The table below lists the band gaps of 7 crystals that contain aluminium, as calculated with LAK in VASP. Before these calculations, the structures were relaxed with a different method, PBE+D3(BJ). The mean atomic mass in the table is not a result of the calculations. It follows directly from the chemical formula.

| crystal | structure | band gap (eV) | mean atomic mass (u) |
|---|---|---|---|
| AlB3AsN3 | Pmm2 | 0.0 | 22 |
| Al3B5P4N4 | Cm | 0.0 | 20 |
| AlBAs2 | P-6m2 | 0.0 | 47 |
| AlB7As8 | Imm2 | 0.5 | 44 |
| Al4Te2SeS | P3m1 | 1.5 | 59 |
| Al4Se3S | P3m1 | 1.9 | 47 |
| AlB5N6 | R32 | 4.5 | 14 |

Grouping the table, we obtain a mean band gap of 0.2 eV for the 3 crystals that contain arsenic and of 2.0 eV for all others. No clear tendency links the band gap with the mean atomic mass in this set of crystals.